**Calculated band gap, volume per atom and density of crystals of space group P-31m**

The table lists the band gap, volume per atom and density of 8 crystals of space group P-31m, calculated with PBE in CP2K.

| crystal | band gap (eV) | volume per atom (Å³) | density (g/cm³) |
|---|---|---|---|
| V6PN2 | 0.00 | 11.90 | 5.66 |
| CaSb2O6 | 2.15 | 14.39 | 4.87 |
| Sc2GaIn3Cu6O12 | 0.45 | 13.54 | 5.51 |
| CdAs2O6 | 1.55 | 11.80 | 5.60 |
| ScGa2In3Cu6O12 | 0.39 | 13.28 | 5.74 |
| Nb6C5N | 0.00 | 11.25 | 7.76 |
| PbSb2O6 | 1.50 | 15.76 | 6.40 |
| CrP2O6 | 0.00 | 9.34 | 4.15 |

The volume per atom mostly follows the band gap. A crystal whose band gap is larger usually also has a larger volume per atom. CdAs2O6 goes against this tendency. Its band gap is larger than that of Sc2GaIn3Cu6O12 (1.55 eV against 0.45 eV), yet its volume per atom is smaller (11.80 Å³ against 13.54 Å³). PbSb2O6 has the largest volume per atom, at 15.76 Å³. CrP2O6 has the smallest, at 9.34 Å³. Band gaps calculated with PBE are usually smaller than measured ones.